# A comparison of elastic constant C13 and Poisson's ratio for crystals that contain tantalum

For this report, the elastic constant C13 and Poisson's ratio of 9 crystals that contain tantalum were calculated with PBEsol using CP2K, and the results are collected in the following table.

```
crystal           C13 (GPa)  Poisson's ratio
TaNbPC (P-6m2)           60            0.381
LuTaPb2O6 (R3)           76            0.338
TaSi2B (P3m1)           140            0.318
TaNbTe8 (P422)           12            0.278
TaPbNO2 (P4/mmm)        118            0.266
BaTaPO2 (P4/mmm)         44            0.251
TaN (P-62m)             170            0.245
TaNbN2 (P-6m2)          180            0.242
Ta2PC (P6_3/mmc)        195            0.239
```

There is a tendency in the table for a higher Poisson's ratio to go together with a lower elastic constant C13, even if not every crystal fits it. One exception can be seen when comparing TaSi2B with BaTaPO2. Although TaSi2B has the higher Poisson's ratio (0.318 against 0.251), its elastic constant C13 of 140 GPa is higher than that of BaTaPO2, which is 44 GPa.